## Table of densities for crystals of space group Pm-3m

I calculated the densities of 11 crystals of space group Pm-3m with PBE+D3(BJ), using VASP, and collected the results in the table below. The column with the mean atomic mass comes from the formulas, not from the calculations.

\begin{tabular}{lrr}
\hline
crystal & density (g/cm³) & mean atomic mass (u) \\
\hline
Li & 0.64 & 7 \\
Ca & 1.66 & 40 \\
Li3HS & 1.79 & 11 \\
C4F & 2.14 & 13 \\
Si & 2.99 & 28 \\
Li3TeH & 3.68 & 30 \\
Br & 4.42 & 80 \\
As & 6.40 & 75 \\
Ag & 9.13 & 108 \\
Hf & 12.45 & 178 \\
Au & 16.37 & 197 \\
\hline
\end{tabular}

- The density ranges from 0.64 g/cm³ for Li up to 16.37 g/cm³ for Au.
- Most crystals with a higher density also come out with a higher mean atomic mass.
- Against this tendency, the mean atomic mass of C4F (13 u) is lower than that of Ca (40 u), although C4F has a higher density (2.14 g/cm³ against 1.66 g/cm³).
- Compared with C4F, Ca is less dense although its atoms are heavier. Density equals the mean atomic mass divided by the volume per atom, and the volume per atom of Ca is 40.2 Å³, against 10.4 Å³ for C4F. That explains it.